For 9 crystals of three elements, we calculated the density and volume per atom with PBE, using VASP 6.6.1. The results are given below. Mean atomic masses are obtained from the formula and are not results of the calculations.

```json
[
  {"crystal": "Li3HSe (Pm-3m)", "density (g/cm³)": 2.7, "volume per atom (Å³)": 12.2, "mean atomic mass (u)": 20.16},
  {"crystal": "Be3TeF4 (P1)", "density (g/cm³)": 2.7, "volume per atom (Å³)": 17.6, "mean atomic mass (u)": 28.83},
  {"crystal": "Mg5ZnS6 (P1)", "density (g/cm³)": 3.0, "volume per atom (Å³)": 17.7, "mean atomic mass (u)": 31.61},
  {"crystal": "NbSiN3 (P2_1)", "density (g/cm³)": 3.5, "volume per atom (Å³)": 15.4, "mean atomic mass (u)": 32.60},
  {"crystal": "RbKF2 (R-3m)", "density (g/cm³)": 3.1, "volume per atom (Å³)": 21.8, "mean atomic mass (u)": 40.64},
  {"crystal": "Hf3AlN4 (P4/mmm)", "density (g/cm³)": 11.6, "volume per atom (Å³)": 11.1, "mean atomic mass (u)": 77.31},
  {"crystal": "HfTeSe5 (P3m1)", "density (g/cm³)": 5.8, "volume per atom (Å³)": 28.5, "mean atomic mass (u)": 100.14},
  {"crystal": "YSc2Pt2 (P-3m1)", "density (g/cm³)": 8.6, "volume per atom (Å³)": 22.1, "mean atomic mass (u)": 113.80},
  {"crystal": "LuHf4O (F-43m)", "density (g/cm³)": 10.7, "volume per atom (Å³)": 23.4, "mean atomic mass (u)": 150.82}
]
```

The volume per atom spans from 11.1 Å³ for Hf3AlN4 to 28.5 Å³ for HfTeSe5. The mean atomic mass mostly increases together with the volume per atom. The trend does not hold for Be3TeF4 and Hf3AlN4. Although the volume per atom of Be3TeF4 is larger (17.6 Å³ compared with 11.1 Å³), its mean atomic mass is lower, at 28.83 u against 77.31 u. RbKF2 and YSc2Pt2 have nearly the same volume per atom (21.8 Å³ and 22.1 Å³) but clearly different values of the mean atomic mass (40.64 u and 113.80 u).